Computed band gap, maximum zone-centre phonon frequency without LO shift, minimum optical phonon frequency and density for a set of crystals of space group R-3m that contain selenium

We calculated the band gap, maximum zone-centre phonon frequency without LO shift, minimum optical phonon frequency and density of 15 crystals of space group R-3m that contain selenium with PBE in VASP 6.6.1. The results are collected in the table below.

| crystal | band gap (eV) | max. phonon at Γ, no LO shift (cm⁻¹) | min. optical phonon at Γ (cm⁻¹) | density (g/cm³) |
|---|---|---|---|---|
| Sn2SeS | 0.000 | 174.8 | −47 | 5.479 |
| NaCrSe2 | 0.772 | 256.9 | 118 | 4.584 |
| K2CdSe2O6 | 3.533 | 774.5 | −51 | 3.922 |
| Pb2SeS | 0.459 | 181.9 | 35 | 7.644 |
| Sn2TeSe | 0.000 | 121.8 | −33 | 6.098 |
| RbLuSe2 | 2.037 | 167.6 | 63 | 5.798 |
| ZnNiSe2 | 0.000 | 195.7 | 65 | 6.728 |
| LiSbSe2 | 0.616 | 232.1 | 37 | 5.072 |
| NaYbSe2 | 1.952 | 182.4 | 103 | 5.833 |
| Pb4SeS3 | 0.474 | 221.6 | 32 | 7.494 |
| LuYSe2F2 | 1.872 | 415.6 | 41 | 6.082 |
| HgSnSe2 | 0.000 | 127.5 | 57 | 7.647 |
| CoPtSe2 | 0.000 | 281.3 | 77 | 9.318 |
| Sr2SeO | 1.998 | 264.2 | 91 | 4.709 |
| Pb5SeS4 | 0.470 | 224.0 | 28 | 7.462 |

If we take the 3 crystals that contain tin, their average band gap is 0.000 eV. The remaining crystals average 1.182 eV. When the crystals are compared by band gap, those with a larger band gap mostly have a lower density. Pb4SeS3 and Sn2SeS do not follow this tendency. Pb4SeS3 has the larger band gap (0.474 eV against 0.000 eV), but its density is higher (7.494 g/cm³ against 5.479 g/cm³). A slightly too large volume is usual for PBE, and it leads to a slightly too low density. A reminder on reading the phonon table: negative entries are not real negative frequencies but imaginary ones. Where they appear, the structure is not stable in this form.